The table lists mean nearest-neighbour distance, work function and surface energy for 12 films with (110) faces. All values were calculated with PBEsol in VASP 6.6.1.

| crystal | crystal structure | film | mean nearest-neighbour distance (Å) | work function (eV) | surface energy (J/m²) |
|---|---|---|---|---|---|
| FeCu(110) | P4/mmm | 8.7 Å | 2.438 | 4.56 | 2.174 |
| AlGaNi2(110) | Heusler | 4.1 Å | 2.466 | 4.85 | 1.641 |
| La2Ni3(110) | Cmce | 4.4 Å | 2.535 | 2.61 | 0.998 |
| Al4Ni(110) | I4/m | 8.6 Å | 2.451 | 4.40 | 0.772 |
| In4Cu(110) | Ccce | 8.2 Å | 2.587 | 3.97 | 0.661 |
| Eu2TeS(110) | P4/mmm | 9.1 Å | 2.936 | 3.00 | 0.386 |
| CdPtPb(110) | half-Heusler | 11.5 Å | 2.778 | 4.33 | 0.830 |
| CaCd(110) | CsCl type | 13.3 Å | 3.207 | 3.25 | 0.704 |
| AlRu(110) | CsCl type | 12.7 Å | 2.567 | 4.80 | 2.578 |
| V(110) | bcc | 8.4 Å | 2.460 | 4.89 | 2.646 |
| YCdPt(110) | I4mm | 12.9 Å | 2.848 | 3.87 | 1.002 |
| SrB6(110) | Pm-3m | 14.8 Å | 1.877 | 4.93 | 3.053 |

The mean nearest-neighbour distance is largest for CaCd(110) (3.207 Å) and smallest for SrB6(110) (1.877 Å). Where the mean nearest-neighbour distance is larger, the work function is mostly smaller. CdPtPb(110) does not follow this. Its mean nearest-neighbour distance is larger than that of La2Ni3(110), 2.778 Å against 2.535 Å. Yet its work function is larger: 4.33 eV against 2.61 eV. AlGaNi2(110) and FeCu(110) form a further exception. AlGaNi2(110) has the larger mean nearest-neighbour distance (2.466 Å, with 2.438 Å for FeCu(110)). Its work function is nevertheless larger (4.85 eV, with 4.56 eV for FeCu(110)).